For 14 sheets that contain tellurium the calculated minimum direct gap and ionisation energy are given below. The calculations used PBEsol and were run in the unnamed plane-wave code.

| crystal | minimum direct gap (eV) | ionisation energy (eV) |
|---|---|---|
| GeTe | 0.78 | 4.09 |
| Ga2Sb4Te9 | 0.28 | 4.69 |
| WTe2 | 1.21 | 4.75 |
| As2Te3 | 0.82 | 4.75 |
| Sn3BiSb5Te12 | 0.81 | 4.89 |
| Sc2Sb4Te9 | 0.79 | 4.96 |
| MoTeSe | 1.38 | 5.04 |
| Sc2SnTe4 | 0.90 | 5.04 |
| Bi2Sb4Te9 | 0.99 | 5.05 |
| Bi3SbTe6 | 1.13 | 5.27 |
| ZrTe2I2 | 1.01 | 5.33 |
| ThTe2I2 | 1.42 | 5.47 |
| InTe | 1.67 | 5.47 |
| YTe2I2 | 1.17 | 5.56 |

The largest minimum direct gap in the table belongs to InTe (1.67 eV), the smallest to Ga2Sb4Te9 (0.28 eV). There is a tendency for ionisation energy and minimum direct gap to go up together, with some exceptions.

For Sc2SnTe4 and WTe2 the order is different: Sc2SnTe4 has the higher ionisation energy (5.04 eV versus 4.75 eV), while its minimum direct gap (0.90 eV) is smaller than that of WTe2 (1.21 eV). Comparing ZrTe2I2 with MoTeSe gives one more exception. The minimum direct gap of ZrTe2I2 is smaller than that of MoTeSe (1.01 eV and 1.38 eV), even though ZrTe2I2 has the higher ionisation energy (5.33 eV and 5.04 eV). Taking the 5 crystals that contain antimony separately, their mean minimum direct gap comes to 0.80 eV, while the others average 1.15 eV.